The table covers 7 sheets that contain tin. Each row gives the ionisation energy, electron affinity and band gap as calculated with HSEsol in VASP. All geometries come from an earlier relaxation with rev-vdW-DF2.

```
crystal,form,ionisation energy (eV),electron affinity (eV),band gap (eV)
ZrSnS4,single layer,7.2,6.2,1.013
NiSnBr6,single layer,7.7,5.0,2.768
PtSnSe4,2 layers,6.0,4.8,1.232
SnSb2Te4,single layer,5.1,4.3,0.795
GeSnSb4Te8,2 layers,4.8,4.3,0.562
SnTe,3 layers,4.4,4.2,0.152
SnSe,single layer,4.7,3.3,1.351
```

There is a tendency for the electron affinity to be larger where the ionisation energy is higher. The trend breaks for NiSnBr6 and ZrSnS4. Although NiSnBr6 has the higher ionisation energy of the two (7.7 eV and 7.2 eV), its electron affinity is smaller, at 5.0 eV against 6.2 eV. ZrSnS4 has the largest electron affinity in the table at 6.2 eV, and SnSe the smallest electron affinity at 3.3 eV.